## Calculated lattice parameter c and formation energy of crystals of space group I-4m2 that contain silver

Listed below are 8 crystals of space group I-4m2 that contain silver together with their lattice parameter c and formation energy. These values were obtained from calculations with AM05 performed in SIESTA.

| crystal | c (Å) | formation energy (eV/atom) |
|---|---|---|
| Ag2PdSnO4 | 9.632 | -0.5603 |
| InCuAg2 | 7.860 | 0.0165 |
| Ag2PdPbO4 | 10.199 | -0.4268 |
| Ag2PdSiO4 | 9.295 | -0.6964 |
| CuAg2Sn | 7.791 | 0.0496 |
| AlCuAg2 | 7.980 | -0.0849 |
| Ag2PdGeO4 | 9.322 | -0.4820 |
| NaLu2AgO4 | 10.376 | -2.5011 |

Among these crystals, CuAg2Sn had the smallest lattice parameter c (7.791 Å) and NaLu2AgO4 the largest (10.376 Å). In most cases, a larger lattice parameter c was accompanied by a lower formation energy. A comparison of Ag2PdPbO4 and Ag2PdSiO4 gave a contrary result: Ag2PdPbO4 had a larger lattice parameter c (10.199 Å, against 9.295 Å for Ag2PdSiO4), but its formation energy was higher (-0.4268 eV/atom, against -0.6964 eV/atom). Separating the 5 crystals that contain oxygen from the others gave a mean lattice parameter c of 9.765 Å for the former and 7.877 Å for the latter. The series Ag2PdSiO4 9.295 Å, Ag2PdGeO4 9.322 Å, Ag2PdSnO4 9.632 Å, Ag2PdPbO4 10.199 Å showed a lattice parameter c that rose with each step down the group.